## Data on crystals of the CdI2 type: maximum zone-centre phonon frequency without LO shift, lattice parameter c and minimum optical phonon frequency

Each of the 9 crystals of the CdI2 type below appears with its maximum zone-centre phonon frequency without LO shift, lattice parameter c and minimum optical phonon frequency, computed with PET-MAD-S 1.6 in UPET.

```
crystal,"max. phonon at Γ, no LO shift (cm⁻¹)",c (Å),min. optical phonon at Γ (cm⁻¹)
PdTe2,176.50,5.253,80
RhTe2,177.65,5.536,104
Cu2Ir,239.66,6.302,86
Al2Ga,269.27,6.849,73
Al2Pb,292.30,7.361,19
Al2Sn,295.19,7.139,52
Al2In,298.90,7.280,51
Al2Ni,382.23,6.033,189
Ta2C,607.98,4.927,109
```

For lattice parameter c, the extremes are Al2Pb with 7.361 Å and Ta2C with 4.927 Å. Where the minimum optical phonon frequency is higher, the lattice parameter c is in most cases smaller. For Al2Ni and PdTe2, the tendency is reversed. Although Al2Ni has the higher minimum optical phonon frequency (189 cm⁻¹ against 80 cm⁻¹), its lattice parameter c of 6.033 Å is larger than that of PdTe2, 5.253 Å. A mean lattice parameter c of 6.932 Å holds for the 5 crystals that contain aluminium, against 5.505 Å for all others.